In this example we consider 7 crystals of three elements. For each of them the mean nearest-neighbour distance, density and net spin moment per atom were calculated at the r2SCAN level using VASP 6.6.1, and the results are collected in the following table.

| crystal | mean nearest-neighbour distance (Å) | density (g/cm³) | net moment per atom (μB) |
|---|---|---|---|
| Fe4Co3Ni (Cmmm) | 2.45 | 8.333 | 2.287 |
| MnCdSe2 (P-3m1) | 2.77 | 6.204 | 1.250 |
| Cr2CdSe4 (spinel) | 2.56 | 5.598 | 0.857 |
| NaNiO2 (R-3m) | 2.06 | 4.867 | 0.250 |
| Th2CoAu3 (P-6m2) | 2.86 | 13.901 | 0.230 |
| Ti3VO8 (Immm) | 1.94 | 4.336 | 0.083 |
| TlNiF3 (cubic perovskite) | 2.21 | 7.855 | 0.000 |

Of the crystals in the table, Th2CoAu3 has the highest density, 13.901 g/cm³, and Ti3VO8 has the lowest, 4.336 g/cm³. There is a general tendency for the mean nearest-neighbour distance to be larger where the density is higher. The tendency does not hold for every pair. Compare Fe4Co3Ni and MnCdSe2: Fe4Co3Ni has the higher density (8.333 g/cm³ against 6.204 g/cm³), while its mean nearest-neighbour distance is smaller (2.45 Å against 2.77 Å).